## Table of electron affinity, surface energy and band gap for films that contain gallium

Below are the electron affinity, surface energy and band gap of 7 films that contain gallium. All values were calculated with PBE using ABINIT.

| crystal | crystal structure | film | electron affinity (eV) | surface energy (J/m²) | band gap (eV) |
|---|---|---|---|---|---|
| AlGaIn2N4(010) | Cm | 5.0 Å | 4.55 | 1.502 | 0.7 |
| AlGa2P3(11-20) | P3m1 | 7.8 Å | 4.18 | 0.788 | 1.3 |
| GaP(110) | zinc blende | 9.7 Å | 4.29 | 0.752 | 1.0 |
| GaAlP2(11-20) | P3m1 | 9.7 Å | 3.98 | 0.735 | 1.6 |
| Ga3AlAs4(11-20) | P3m1 | 10.1 Å | 3.94 | 0.519 | 1.2 |
| AlGaPN(11-20) | R3m | 3.5 Å | 3.45 | 0.393 | 2.4 |
| AlGaB2N4(11-20) | P3m1 | 5.8 Å | 3.04 | 0.236 | 2.1 |

On the whole, the electron affinity follows the surface energy upward, although some crystals may not fit the trend. AlGa2P3(11-20) and GaP(110) go against this. The surface energy of AlGa2P3(11-20) is higher (0.788 J/m² versus 0.752 J/m²), but its electron affinity, 4.18 eV, is smaller than the 4.29 eV of GaP(110). AlGaIn2N4(010) comes out on top for surface energy with 1.502 J/m², while AlGaB2N4(11-20) sits at the bottom with 0.236 J/m².